The table lists the calculated degree of spin polarisation near the Fermi level and density of states near the Fermi level of 9 crystals of three elements, obtained with RPBE in VASP 6.6.1. The mean atomic mass is not computed but derived from the chemical formula.

```
crystal           degree of spin polarisation (%)  DOS within 0.2 eV of the Fermi level (states/eV per atom)  mean atomic mass (u)
CrFeB2 (Pmc2_1)                               1.3                                                        0.8                 32.37
MnFeB2 (Pmc2_1)                              55.5                                                        0.5                 33.10
Mn3AlC (Pm-3m)                               40.0                                                        0.8                 40.76
FeMoB2 (Pmc2_1)                              36.8                                                        0.6                 43.35
Co2SiGe (Pmn2_1)                             21.6                                                        0.5                 54.65
Co3InN (Pm-3m)                               46.5                                                        0.6                 61.13
TaCrN2 (Pmm2)                                 2.4                                                        0.5                 65.24
FeNi2Rh (P3m1)                               51.0                                                        1.5                 69.04
CoRe2Si (F-43m)                              16.4                                                        0.6                114.86
```

Among these crystals, MnFeB2 has the highest degree of spin polarisation near the Fermi level, at 55.5 %, and CrFeB2 the lowest degree of spin polarisation near the Fermi level, at 1.3 %. Across the table, the degree of spin polarisation near the Fermi level gives no clear indication of the density of states near the Fermi level.